# Crystals that contain oxygen: mean nearest-neighbour distance and band gap

The values in this table are mean nearest-neighbour distance and band gap for 9 crystals that contain oxygen, calculated in VASP at the PBEsol level.

```
crystal,mean nearest-neighbour distance (Å),band gap (eV)
LaAgSeO (P3m1),2.43,0.0
LaY3O6 (Cm),2.25,4.0
KLaHfTiO6 (F-43m),2.13,2.4
Sr2Tl2CuO6 (Cmce),2.10,0.0
La3Y3Nb2O14 (Pm),2.10,2.9
Ta3NbO8 (Immm),2.01,0.0
NaAlO2 (P6_3/mmc),1.98,1.8
Mg2AlGa3O8 (Cm),1.91,2.8
BaGe3SnO9 (P-6c2),1.84,2.9
```

The mean nearest-neighbour distance is largest for LaAgSeO, with 2.43 Å, and smallest for BaGe3SnO9, with 1.84 Å. In this table there is no clear relation between the mean nearest-neighbour distance and the band gap.